Table of maximum zone-centre phonon frequency without LO shift and elastic constant C44 for crystals of space group P3m1

For each of 14 crystals of space group P3m1, the table gives the maximum zone-centre phonon frequency without LO shift and elastic constant C44 as calculated with PET-OMat-S in UPET.

```json
[
  {"crystal": "TaSi5C6", "max. phonon at Γ, no LO shift (cm⁻¹)": 868.77, "C44 (GPa)": 88.89},
  {"crystal": "Si3GeC2", "max. phonon at Γ, no LO shift (cm⁻¹)": 800.99, "C44 (GPa)": 43.51},
  {"crystal": "Cr3Al2WC2", "max. phonon at Γ, no LO shift (cm⁻¹)": 647.75, "C44 (GPa)": 110.60},
  {"crystal": "ZrTiMoN3", "max. phonon at Γ, no LO shift (cm⁻¹)": 549.20, "C44 (GPa)": 169.88},
  {"crystal": "Mg5Zn3SeS7", "max. phonon at Γ, no LO shift (cm⁻¹)": 392.55, "C44 (GPa)": 18.80},
  {"crystal": "Al4Ni3Cu2Pt", "max. phonon at Γ, no LO shift (cm⁻¹)": 378.83, "C44 (GPa)": 40.70},
  {"crystal": "Ni3Pt2Si3Ge2", "max. phonon at Γ, no LO shift (cm⁻¹)": 341.03, "C44 (GPa)": 24.93},
  {"crystal": "Mg2Zn4Te3S3", "max. phonon at Γ, no LO shift (cm⁻¹)": 319.13, "C44 (GPa)": 14.28},
  {"crystal": "LiInTe2", "max. phonon at Γ, no LO shift (cm⁻¹)": 295.92, "C44 (GPa)": 2.35},
  {"crystal": "Zn2Hg2TeS3", "max. phonon at Γ, no LO shift (cm⁻¹)": 289.71, "C44 (GPa)": 14.77},
  {"crystal": "NiPd2WSi2", "max. phonon at Γ, no LO shift (cm⁻¹)": 284.63, "C44 (GPa)": 19.14},
  {"crystal": "Ga2InBiAs2", "max. phonon at Γ, no LO shift (cm⁻¹)": 224.58, "C44 (GPa)": 18.71},
  {"crystal": "In2Pd2Bi", "max. phonon at Γ, no LO shift (cm⁻¹)": 175.68, "C44 (GPa)": 22.06},
  {"crystal": "K3NaAg8", "max. phonon at Γ, no LO shift (cm⁻¹)": 152.33, "C44 (GPa)": 13.87}
]
```

- On the whole, a higher elastic constant C44 goes with a higher maximum zone-centre phonon frequency without LO shift.
- Compare In2Pd2Bi with Mg2Zn4Te3S3: the elastic constant C44 is 22.06 GPa for In2Pd2Bi and 14.28 GPa for Mg2Zn4Te3S3, so higher for In2Pd2Bi, whereas the maximum zone-centre phonon frequency without LO shift of In2Pd2Bi, 175.68 cm⁻¹, is lower than that of Mg2Zn4Te3S3, 319.13 cm⁻¹.
- Of the crystals listed, 3 contain carbon. Their mean maximum zone-centre phonon frequency without LO shift is 772.50 cm⁻¹, compared with 309.42 cm⁻¹ for the others.
- Of the crystals listed, TaSi5C6 has the highest maximum zone-centre phonon frequency without LO shift (868.77 cm⁻¹) and K3NaAg8 the lowest maximum zone-centre phonon frequency without LO shift (152.33 cm⁻¹).

The calculations do not indicate whether all the crystals can be prepared, and some have so far existed only on paper.